## Computed effective hole mass, minimum direct gap and density for a set of crystals that contain scandium

Calculated values (rev-vdW-DF2, CP2K) of the effective hole mass, minimum direct gap and density for 11 crystals that contain scandium follow.

\begin{tabular}{lrrrr}
\hline
crystal & structure & hole mass (mₑ) & minimum direct gap (eV) & density (g/cm³) \\
\hline
YScAl4N6 & Cm & 1.478 & 2.8 & 3.7 \\
ScGaN2 & R-3m & 0.624 & 2.7 & 5.6 \\
ScAlN2 & R-3m & 0.482 & 2.6 & 4.2 \\
ScInN2 & I-42d & 1.664 & 2.2 & 5.1 \\
YSc2Al2N5 & C2/m & 0.416 & 1.6 & 4.6 \\
ScTlSe2 & R-3m & 0.234 & 1.1 & 6.5 \\
ScGe2SbS5 & P3m1 & 0.783 & 0.8 & 4.0 \\
ScGe2SbSe5 & P3m1 & 0.461 & 0.7 & 5.3 \\
ScPtSb & half-Heusler & 0.196 & 0.6 & 9.2 \\
ScGe2SbTe5 & P3m1 & 0.130 & 0.4 & 5.8 \\
ScSbTe2Se & Cm & 0.277 & 0.4 & 5.6 \\
\hline
\end{tabular}

On the whole, as effective hole mass rises, density falls, with some departures. ScGaN2 and YSc2Al2N5 do not fit. The effective hole mass is larger for ScGaN2 (0.624 mₑ against 0.416 mₑ), while the density of ScGaN2 is higher (5.6 g/cm³ against 4.6 g/cm³). Density ranges from 3.7 g/cm³ for YScAl4N6 to 9.2 g/cm³ for ScPtSb.